**Surface energy, density of states near the Fermi level, mean nearest-neighbour distance and work function computed for films that contain tungsten**

Calculations with PBEsol in VASP 6.6.1 yielded the surface energy, density of states near the Fermi level, mean nearest-neighbour distance and work function of 9 films that contain tungsten, which are listed below.

```
crystal        crystal structure    film  surface energy (J/m²)  DOS within 0.2 eV of the Fermi level (states/eV per atom)  mean nearest-neighbour distance (Å)  work function (eV)
Ti3WC4(11-20)               R-3m   7.6 Å                    3.6                                                       0.37                               2.0631                4.09
WMo5(100)                   C2/m   3.8 Å                    3.3                                                       1.24                               2.4392                4.17
NbWMoSi6(100)               Fmm2   4.6 Å                    2.3                                                       0.67                               2.5156                4.27
VWSi3Ge(010)                Amm2   9.0 Å                    2.3                                                       0.73                               2.5262                4.36
VWN2(100)                   Imm2   5.6 Å                    3.0                                                       0.68                               2.0122                4.50
WP(11-20)                WC type  11.2 Å                    2.6                                                       0.55                               2.4231                4.74
TiW(010)                    Cmmm   6.8 Å                    2.7                                                       1.54                               2.6760                4.78
CuPt2W(110)               P4/mmm   7.8 Å                    2.7                                                       0.69                               2.6448                5.09
TiW2(001)                   Fmmm   6.7 Å                    3.3                                                       1.01                               2.6778                5.14
```

The mean nearest-neighbour distance is largest for TiW2(001) (2.6778 Å) and smallest for VWN2(100) (2.0122 Å). In general, a larger mean nearest-neighbour distance is accompanied by a larger work function. Not all crystals follow this pattern. The mean nearest-neighbour distance is larger for WMo5(100) (2.4392 Å) than for VWN2(100) (2.0122 Å), whereas the work function of WMo5(100) (4.17 eV) is smaller than that of VWN2(100) (4.50 eV). Another departure concerns NbWMoSi6(100), whose mean nearest-neighbour distance of 2.5156 Å exceeds the 2.4231 Å of WP(11-20), while its work function of 4.27 eV is smaller than the 4.74 eV obtained for WP(11-20).